The following 9 point defects in crystals that contain carbon are listed with their change in volume per atom and distance to the site's neighbours, as calculated with PBE in the program GPAW.

```
crystal  crystal structure                                          defect  change in volume (%)  mean distance to neighbours (Å)
Mo3PC2                 R32                      Se-doped, cell of 24 atoms                 4.212                            2.464
Si2Ge3C               P3m1                      Sb-doped, cell of 24 atoms                 3.260                            2.571
SiPbC2                 R3m  25% Bi, −1% biaxial strain in the (0001) plane                 2.005                            2.281
ZrTa2C3              P-3m1                                         16.7% B                 1.394                            2.286
VWC2                  Pmm2                                         12.5% B                 1.281                            2.206
Si4GeC3              I-42m                       B-doped, cell of 32 atoms                 1.030                            2.023
C                  diamond                       B-doped, cell of 32 atoms                 0.948                            1.595
WC                 WC type                                        12.5% Mo                -0.137                            2.208
Si2GeC                 R3m                                           25% P                -0.937                            2.128
```

The change in volume per atom generally follows the distance to the site's neighbours. A larger distance to the site's neighbours usually comes with a larger change in volume per atom, though not in every case. WC with 12.5% Mo and B-doped Si4GeC3 go against this tendency. The distance to the site's neighbours of WC with 12.5% Mo is larger (2.208 Å against 2.023 Å), while its change in volume per atom is smaller: -0.137 % against 1.030 %. Of the crystals in the table, Sb-doped Si2Ge3C has the largest distance to the site's neighbours at 2.571 Å, and B-doped C has the smallest, at 1.595 Å.